# Table of lattice parameter a and Fermi velocity for crystals of the WC type

We ran vdW-DF-C09 calculations in SIESTA on 10 crystals of the WC type, and the table shows the resulting lattice parameter a and Fermi velocity.

```
crystal  a (Å)  mean Fermi velocity (×10⁵ m/s)
WP       3.225                             6.9
MoP      3.220                             6.3
MoC      2.900                             5.6
RuW      2.762                             5.2
RhW      2.767                             4.9
TaC      3.030                             3.8
NbC      3.037                             3.7
TaP      3.291                             3.6
NbP      3.304                             3.1
NiPt     2.685                             2.4
```

WP shows the highest Fermi velocity in this set, 6.9 ×10⁵ m/s, and NiPt the lowest, 2.4 ×10⁵ m/s. We could not find any clear connection between the lattice parameter a and the Fermi velocity in these crystals. Splitting the table helps here: the 3 crystals that contain tungsten reach a mean Fermi velocity of 5.7 ×10⁵ m/s, and the remaining ones 4.1 ×10⁵ m/s.